For this report, the defect formation energy, outward shift of the neighbours and maximum shift of a host atom of 6 molybdenum vacancies were calculated with r2SCAN+D3(BJ)-ATM using the unnamed code, and the results are collected in the following table.

```
crystal    crystal structure                                               defect  defect formation energy (eV)  mean outward shift of neighbours (Å)  max. shift of a host atom (Å)
Al8Mo3                  C2/m          Mo vacancy (12-fold site), cell of 32 atoms                          1.07                                 -0.02                            0.1
OsMo3                  Pm-3n                         Mo vacancy, cell of 31 atoms                          2.62                                 -0.05                            0.1
ReMo3S8                 Pmm2           Mo vacancy (site 2 of 3), cell of 23 atoms                          4.93                                 -0.04                            0.1
NbMoSe2S2               P3m1                         Mo vacancy, cell of 23 atoms                          5.51                                  0.06                            0.5
W2Mo2TeS7               P3m1           Mo vacancy (site 1 of 2), cell of 35 atoms                          6.43                                  0.03                            0.3
Mo2SeS3                   Pm  Mo vacancy (next to 4 S and 2 Se), cell of 35 atoms                          6.99                                  0.01                            0.2
```

The maximum shift of a host atom and the outward shift of the neighbours appear to be linked, since a larger maximum shift of a host atom generally comes with a larger outward shift of the neighbours in this set. Of all the crystals in the table, the Mo vacancy in NbMoSe2S2 has the largest outward shift of the neighbours at 0.06 Å, while the Mo vacancy in OsMo3 has the smallest outward shift of the neighbours at -0.05 Å. All defects considered here are neutral, and their energies refer to atoms exchanged with the pure elements.